A table of outward shift of the neighbours and defect formation energy for point defects in crystals that contain niobium

This table gathers outward shift of the neighbours and defect formation energy for 8 point defects in crystals that contain niobium. All of them came from PBEsol calculations run in the unnamed code.

| crystal | crystal structure | defect | mean outward shift of neighbours (Å) | defect formation energy (eV) |
|---|---|---|---|---|
| TaNb3Al12 | P2/m | Al vacancy (site 2 of 6), cell of 31 atoms | -0.051 | 2.82 |
| Ti3NbSi3Ge | Pm | Si vacancy (site 2 of 3), cell of 31 atoms | -0.028 | 2.39 |
| TiNbAl12W2 | Pmmm | W vacancy, cell of 31 atoms | -0.027 | 0.74 |
| NbMoN2 | P-6m2 | N vacancy, cell of 35 atoms | 0.004 | 2.09 |
| K2TaNbO6 | Cm | O vacancy (site 2 of 4), cell of 29 atoms | 0.071 | 5.71 |
| Ta2Nb4C3 | Cm | Ta vacancy (site 2 of 2), cell of 26 atoms | 0.084 | 5.19 |
| Ba2NbGaO6 | P4/mmm | O vacancy (next to 2 Ga), cell of 29 atoms | 0.128 | 4.27 |
| La3NbO7 | Cmcm | Nb vacancy, cell of 43 atoms | 0.290 | 17.10 |

The largest outward shift of the neighbours belonged to the Nb vacancy in La3NbO7 (0.290 Å), the smallest to the Al vacancy in TaNb3Al12 (-0.051 Å). Crystals with a higher defect formation energy mostly had a larger outward shift of the neighbours as well.

A counterexample came from the Al vacancy in TaNb3Al12 and the W vacancy in TiNbAl12W2: with 2.82 eV the defect formation energy of the Al vacancy in TaNb3Al12 was higher than the 0.74 eV of the W vacancy in TiNbAl12W2, but its outward shift of the neighbours of -0.051 Å was smaller than -0.027 Å. The comparison of the O vacancy in K2TaNbO6 with the O vacancy in Ba2NbGaO6 turned up a further case. The defect formation energy of the O vacancy in K2TaNbO6 was higher (5.71 eV versus 4.27 eV), and yet the outward shift of the neighbours of the O vacancy in K2TaNbO6 was smaller (0.071 Å versus 0.128 Å). Among the 3 crystals that contain oxygen, the outward shift of the neighbours averaged 0.163 Å, against -0.004 Å among the rest. Each defect carried no charge, and its energy was counted relative to the pure elements with which atoms were exchanged.